For 16 crystals of space group P6_3/mmc, the density and mean nearest-neighbour distance were calculated with SevenNet-0, using SevenNet 0.13.0. The results are collected in the table that follows. The mean atomic mass is included for reference. It depends only on the formula and not on any calculation.

| crystal | mean atomic mass (u) | density (g/cm³) | mean nearest-neighbour distance (Å) |
|---|---|---|---|
| LaAs | 107 | 4.900 | 3.0215 |
| BaTiTe3 | 114 | 5.879 | 3.0053 |
| Hf3Pt | 183 | 15.132 | 2.9048 |
| LiPt2Sn | 129 | 11.870 | 2.7036 |
| AlInSe3 | 76 | 5.032 | 2.5765 |
| Cu | 64 | 8.946 | 2.5548 |
| LiNbS2 | 41 | 4.246 | 2.5236 |
| Zr2SeC | 68 | 6.796 | 2.4692 |
| AlInS3 | 48 | 3.721 | 2.4415 |
| Hf3C2 | 112 | 11.857 | 2.2462 |
| ScN | 29 | 3.639 | 2.1496 |
| Ta3Al3C5 | 62 | 8.996 | 2.0733 |
| Pb3BPO3 | 89 | 7.939 | 2.0640 |
| MgO | 20 | 2.943 | 2.0328 |
| AlInO3 | 38 | 5.597 | 1.9597 |
| AlCuO2 | 31 | 4.973 | 1.8931 |

Of all the entries, LaAs shows the largest mean nearest-neighbour distance and AlCuO2 the smallest: 3.0215 Å against 1.8931 Å. Read row by row, the table suggests that the mean nearest-neighbour distance mostly follows the mean atomic mass upward. One departure from the rule concerns Pb3BPO3 and LiNbS2. Although Pb3BPO3 has the higher mean atomic mass (89 u, compared with 41 u), its mean nearest-neighbour distance of 2.0640 Å is smaller than the 2.5236 Å of LiNbS2. A close match in mean atomic mass does not guarantee a close match in mean nearest-neighbour distance. BaTiTe3 and Hf3C2 lie at 114 u and 112 u in the one, yet at 3.0053 Å and 2.2462 Å in the other. The mean nearest-neighbour distance increases without interruption in the series AlInO3 1.9597 Å, AlInS3 2.4415 Å, AlInSe3 2.5765 Å, in which one element descends through its group.